# Table of formation energy, volume per atom and density of states near the Fermi level: crystals that contain nitrogen

The table below lists the formation energy, volume per atom and density of states near the Fermi level of 11 crystals that contain nitrogen, calculated at the PBE level with SIESTA.

| crystal | structure | formation energy (eV/atom) | volume per atom (Å³) | DOS within 0.2 eV of the Fermi level (states/eV per atom) |
|---|---|---|---|---|
| Ti2VCN2 | Imm2 | -1.4244 | 9.52 | 0.476 |
| VMo3N4 | P-3m1 | -0.7817 | 9.84 | 0.445 |
| ZrTiVN3 | I4mm | -1.6419 | 10.42 | 0.568 |
| TaNb2N3 | P-6m2 | -1.3560 | 10.98 | 0.087 |
| Hf2RuWN4 | Pmmm | -0.8416 | 11.07 | 0.561 |
| Zr3Ti2N5 | I4/mmm | -1.8970 | 11.34 | 0.409 |
| ZrHf2TiN4 | Cmmm | -1.9015 | 11.42 | 0.369 |
| Zr2Nb3CN4 | Immm | -1.3371 | 11.53 | 0.420 |
| HfN | rock salt | -1.9049 | 11.76 | 0.312 |
| Zr3HfC2N2 | Cm | -1.5205 | 12.56 | 0.257 |
| Al2Ga2As3N | R3m | -0.2599 | 21.07 | 0.081 |

On the whole, crystals with a higher density of states near the Fermi level have a smaller volume per atom. Compare Zr2Nb3CN4 with TaNb2N3: density of states near the Fermi level 0.420 states/eV per atom against 0.087 states/eV per atom, volume per atom 11.53 Å³ against 10.98 Å³. Here the higher density of states near the Fermi level comes with a larger volume per atom, contrary to the tendency. At the top of the range for volume per atom is Al2Ga2As3N, with 21.07 Å³. At the bottom is Ti2VCN2, with 9.52 Å³. Averaged over the 3 crystals that contain vanadium, the volume per atom is 9.93 Å³. For the others the mean is 12.72 Å³. PBE usually gives volumes slightly larger than measured, and hence densities slightly too low.